# Elastic constant C13 and minimum optical phonon frequency for a set of crystals of space group I-42m that contain oxygen

For 10 crystals of space group I-42m that contain oxygen we tabulate the elastic constant C13 and minimum optical phonon frequency. These are computed results, obtained with MACE-MPA-0 using MACE 0.3.16.

\begin{tabular}{lrr}
\hline
crystal & C13 (GPa) & min. optical phonon at Γ (cm⁻¹) \\
\hline
ZrNb2GeO8 & 120.4 & 96 \\
Zr2HfNbO8 & 104.0 & 92 \\
Hf3NbO8 & 105.2 & 78 \\
Cu2GeO4 & 66.5 & 101 \\
CaZn3O4 & 98.2 & 129 \\
Be3HgO4 & 119.9 & 141 \\
ZrHf2NbO8 & 102.4 & 79 \\
Cs3NbO8 & 17.9 & 49 \\
V2CrO6 & 104.9 & 70 \\
Zn2AgBO4 & 122.2 & 86 \\
\hline
\end{tabular}

Of the crystals listed, Be3HgO4 has the highest minimum optical phonon frequency (141 cm⁻¹) and Cs3NbO8 the lowest (49 cm⁻¹). The elastic constant C13 and the minimum optical phonon frequency show no obvious connection across these crystals. Compare ZrNb2GeO8 and Be3HgO4: their elastic constants C13 are almost equal, at 120.4 GPa and 119.9 GPa, whereas their minimum optical phonon frequencies differ markedly, at 96 cm⁻¹ and 141 cm⁻¹. Of the crystals in the table, 5 contain niobium. Their minimum optical phonon frequency averages 79 cm⁻¹, against 105 cm⁻¹ for the others. Bear in mind that such calculations say nothing about whether each of these crystals can be made. Some are known only on paper.